### Formation energy, mean nearest-neighbour distance and density of crystals of two elements

For 13 crystals of two elements, the formation energy, mean nearest-neighbour distance and density were obtained from PBEsol calculations in VASP and are collected in the following table. The values of the mean atomic mass follow from the formula of each crystal and are not computed quantities.

\begin{tabular}{lrrrr}
\hline
crystal & formation energy (eV/atom) & mean atomic mass (u) & mean nearest-neighbour distance (Å) & density (g/cm³) \\
\hline
Y2O3 (P2\_1/m) & -3.628 & 45 & 2.2411 & 5.6 \\
BaO2 (Cmmm) & -1.901 & 56 & 1.9041 & 5.8 \\
Na2S3 (Cmc2\_1) & -0.694 & 28 & 2.4123 & 2.3 \\
Al5Co3 (Pm) & -0.320 & 39 & 2.4213 & 5.1 \\
Ti2Ni (I4/mcm) & -0.284 & 51 & 2.5028 & 6.0 \\
Si7Ge (Cm) & 0.014 & 34 & 2.3526 & 2.7 \\
In5Ag3 (Amm2) & 0.023 & 112 & 2.8350 & 8.7 \\
Ni3Pb2 (R-3m) & 0.069 & 118 & 2.5970 & 12.1 \\
CuPt2 (I4/mcm) & 0.104 & 151 & 2.4759 & 17.9 \\
Cu3Ru2 (R-3m) & 0.138 & 79 & 2.5312 & 10.5 \\
CoRu (R-3m) & 0.195 & 80 & 2.5450 & 11.2 \\
SrY (Cmmm) & 0.253 & 88 & 3.6328 & 3.8 \\
SiGe (NiAs type) & 0.277 & 50 & 2.6046 & 4.7 \\
\hline
\end{tabular}

The largest mean nearest-neighbour distance in the table is found for SrY (3.6328 Å), and the smallest for BaO2 (1.9041 Å). A tendency for the formation energy to be higher in crystals whose mean nearest-neighbour distance is larger can be seen in the table. This tendency does not hold for In5Ag3 and Cu3Ru2. Although In5Ag3 has the larger mean nearest-neighbour distance of the two (2.8350 Å against 2.5312 Å), its formation energy, 0.023 eV/atom, is lower than that of Cu3Ru2, 0.138 eV/atom.